Calculations with SevenNet-0+D3(BJ), performed in SevenNet 0.13.0, provide the outward shift of the neighbours and maximum shift of a host atom of the 8 point defects in crystals that contain niobium tabulated below.

```
crystal,crystal structure,defect,mean outward shift of neighbours (Å),max. shift of a host atom (Å)
LiNbO3,R-3,"Nb-on-Li antisite, cell of 40 atoms",0.0,0.226
K2TaNbO6,Pmm2,"O vacancy (site 5 of 5), cell of 29 atoms",0.3,0.271
Nb2VN3,Pmn2_1,"N vacancy (next to 4 Nb and 2 V), cell of 23 atoms",0.0,0.098
NbVO5,Cm,"O vacancy (next to 1 Nb and 2 V), cell of 27 atoms",0.0,2.541
Nb2O5,C2/c,"O vacancy (next to 3 Nb), cell of 27 atoms",0.2,0.340
NbAlO4,P2_12_12,"O vacancy (next to 1 Al and 2 Nb), cell of 23 atoms",0.1,0.237
YNbO4,C2/c,"Y vacancy, cell of 23 atoms",0.2,0.254
NbPO5,P4/nmm,"O vacancy (next to 1 P), cell of 27 atoms",-0.4,0.385
```

The crystals the O vacancy in NbVO5 and the N vacancy in Nb2VN3 mark the two ends of the range in maximum shift of a host atom, with 2.541 Å and 0.098 Å, respectively. No clear relation between maximum shift of a host atom and outward shift of the neighbours can be seen in this table.